In the following table I have gathered the density of states near the Fermi level and substitution energy of 10 point defects in crystals that contain boron, which were obtained from PBE calculations carried out in GPAW 26.7.0.

\begin{tabular}{lrrrr}
\hline
crystal & crystal structure & defect & DOS within 0.4 eV of the Fermi level (states/eV per atom) & substitution energy (eV) \\
\hline
Ti6Sn2B & P-62m & Al-doped, cell of 27 atoms & 0.9 & 0.5 \\
TaAlB4 & Pmmm & Si-doped, cell of 24 atoms & 0.2 & 2.1 \\
InBP2 & R3m & Ge-doped, cell of 28 atoms & 0.2 & 1.4 \\
Be2B & antifluorite & Al-doped, cell of 48 atoms & 0.3 & 0.0 \\
TaB2 & P6/mmm & Zr-doped, +0.75\% biaxial strain in the (0001) plane, cell of 24 atoms & 0.3 & -1.2 \\
Co2B & I4/mcm & Cl-doped, cell of 24 atoms & 1.1 & 4.6 \\
LaB4C2 & Amm2 & Cl-doped, cell of 28 atoms & 0.1 & 0.9 \\
MgB2 & P6/mmm & Ga-doped, cell of 24 atoms & 0.2 & 1.2 \\
WB2 & P6\_3/mmc & Cl-doped, cell of 48 atoms & 0.3 & 8.7 \\
ScNbIr6B & F-43m & Ta-doped, cell of 36 atoms & 0.4 & -0.2 \\
\hline
\end{tabular}

There is no clear link between the density of states near the Fermi level and the substitution energy in the data collected here. Of all the crystals in the table, Cl-doped Co2B has the highest density of states near the Fermi level at 1.1 states/eV per atom, while Cl-doped LaB4C2 has the lowest density of states near the Fermi level at 0.1 states/eV per atom.

Here the defects are neutral, with energies calculated for the exchange of atoms with the pure elements.